**Crystals of space group Im-3m: maximum atomic spin moment and formation energy**

We calculated the maximum atomic spin moment and formation energy of 7 crystals of space group Im-3m. The method was PBE, and the program was VASP. The mean atomic mass is not a calculated result. It follows directly from the chemical formula.

```
crystal      mean atomic mass (u)  max. spin moment of an atom (μB)  formation energy (eV/atom)
Sc4MnRu6Ge6                 75.12                               2.6                       -0.56
Y4VGa12                     73.13                               0.0                       -0.52
Ti4Fe3Co                    52.24                               0.7                       -0.42
V4Ir7Si6                   101.05                               1.4                       -0.53
Zr3Ga2Co6                   69.70                               0.0                       -0.44
Hf4Fe7Ge6                   90.63                               1.2                       -0.45
Lu4Ni7Ge6                   90.97                               0.0                       -0.67
```

The mean atomic mass generally decreases with increasing formation energy. This holds for most, though not necessarily all, of the crystals. An example against the trend is V4Ir7Si6. Its formation energy of -0.53 eV/atom exceeds the -0.56 eV/atom of Sc4MnRu6Ge6. Its mean atomic mass of 101.05 u is nonetheless higher than that of Sc4MnRu6Ge6, which is 75.12 u.